The table lists the volume per atom and maximum zone-centre phonon frequency without LO shift of 17 crystals of space group P-4m2, calculated with WC in SIESTA.

| crystal | volume per atom (Å³) | max. phonon at Γ, no LO shift (cm⁻¹) |
|---|---|---|
| LiInSnSb2 | 32.82 | 254.0 |
| In4Sb3P | 32.51 | 275.5 |
| In2SbAs | 31.89 | 202.5 |
| In2SbP | 30.30 | 279.2 |
| HgCdSe2 | 29.27 | 188.3 |
| LiAgSnSb2 | 27.59 | 276.5 |
| AlInSbP | 27.44 | 375.8 |
| In2AsP | 27.27 | 299.4 |
| Ga3CuP2Se2 | 21.33 | 363.5 |
| CuInS2 | 21.11 | 305.2 |
| Li2NbSe2 | 21.04 | 410.5 |
| Li2CrSe2 | 20.98 | 412.3 |
| Li2TaSe2 | 20.18 | 519.9 |
| Ni2AsBr | 17.80 | 331.4 |
| B2SbAs | 16.07 | 673.6 |
| ZnCdO2 | 13.95 | 509.9 |
| ZrGeO4 | 10.65 | 703.5 |

Of all entries, the volume per atom of LiInSnSb2 was largest (32.82 Å³), and that of ZrGeO4 was smallest (10.65 Å³). Volume per atom and maximum zone-centre phonon frequency without LO shift tended to move in opposite directions: where the volume per atom was larger, the maximum zone-centre phonon frequency without LO shift was mostly lower. In4Sb3P was an exception when compared with HgCdSe2. Its volume per atom was larger, 32.51 Å³ against 29.27 Å³, and yet its maximum zone-centre phonon frequency without LO shift was higher, 275.5 cm⁻¹ against 188.3 cm⁻¹. Another exception was found for AlInSbP and CuInS2. The volume per atom of AlInSbP, 27.44 Å³, was larger than that of CuInS2, 21.11 Å³, but the maximum zone-centre phonon frequency without LO shift of AlInSbP, 375.8 cm⁻¹, was higher than that of CuInS2, 305.2 cm⁻¹. The mean volume per atom was 29.05 Å³ for the 7 crystals that contain indium, and 19.89 Å³ for the rest.